### Results for elemental crystals: minimum optical phonon frequency, maximum zone-centre phonon frequency without LO shift and mean nearest-neighbour distance

Below are 10 elemental crystals with their minimum optical phonon frequency, maximum zone-centre phonon frequency without LO shift and mean nearest-neighbour distance. The values come from calculations with vdW-DF-cx, run in SIESTA.

```
crystal  structure  min. optical phonon at Γ (cm⁻¹)  max. phonon at Γ, no LO shift (cm⁻¹)  mean nearest-neighbour distance (Å)
Si        I4_1/amd                              137                                338.95                                2.502
Mg             hcp                              153                                264.45                                3.180
Rh        P6_3/mmc                               92                                247.11                                2.686
Co        P6_3/mmc                              114                                240.95                                2.452
Ru        P6_3/mmc                              110                                232.39                                2.661
Se          P3_221                              133                                190.63                                2.496
Te          P3_221                               80                                124.92                                2.981
In        I4_1/amd                               17                                118.07                                3.068
Cd             hcp                               36                                 96.75                                2.950
Tl             hcp                               30                                 85.88                                3.432
```

Where the maximum zone-centre phonon frequency without LO shift is higher, the minimum optical phonon frequency is mostly higher as well. Compare Rh and Se. The maximum zone-centre phonon frequency without LO shift is higher for Rh (247.11 cm⁻¹) than for Se (190.63 cm⁻¹). The minimum optical phonon frequency is lower for Rh (92 cm⁻¹) than for Se (133 cm⁻¹). Mg has the highest minimum optical phonon frequency in the table, 153 cm⁻¹. In has the lowest minimum optical phonon frequency, 17 cm⁻¹.